We take 10 crystals of space group P-4m2 and compare their densities of states near the Fermi level, calculated with LDA (VWN) using FLEUR. The crystal structures were relaxed beforehand with PBEsol, a different method from the one used here. Unlike the other columns, the mean atomic mass is fixed by the formula rather than calculated.

```
crystal     mean atomic mass (u)  DOS within 0.2 eV of the Fermi level (states/eV per atom)
Ge2SnPb                   117.79                                                       0.12
Ni2BiBr                   101.57                                                       0.57
Lu2FeRuSi2                 93.84                                                       0.73
La2FeRuSi2                 81.82                                                       0.82
Fe2Ni3Pt3                 109.13                                                       0.96
ScZrNi3Ru3                 76.93                                                       1.01
FeCo2Ni4Pt                 75.45                                                       1.11
MnFeCo2Ni4                 57.93                                                       1.12
FeCo2Ni4Pd                 64.36                                                       1.14
MnCo2Ni4Pd                 64.25                                                       1.48
```

Mean atomic mass and density of states near the Fermi level roughly move against each other: where the mean atomic mass is higher, the density of states near the Fermi level is mostly lower. Take Fe2Ni3Pt3 and Lu2FeRuSi2: the mean atomic mass is higher for Fe2Ni3Pt3 (109.13 u against 93.84 u), but the density of states near the Fermi level is higher (0.96 states/eV per atom against 0.73 states/eV per atom).

Looking at density of states near the Fermi level, the range runs from 0.12 states/eV per atom for Ge2SnPb up to 1.48 states/eV per atom for MnCo2Ni4Pd. The mean density of states near the Fermi level is 1.21 states/eV per atom for the 4 crystals that contain cobalt and 0.70 states/eV per atom for all the others.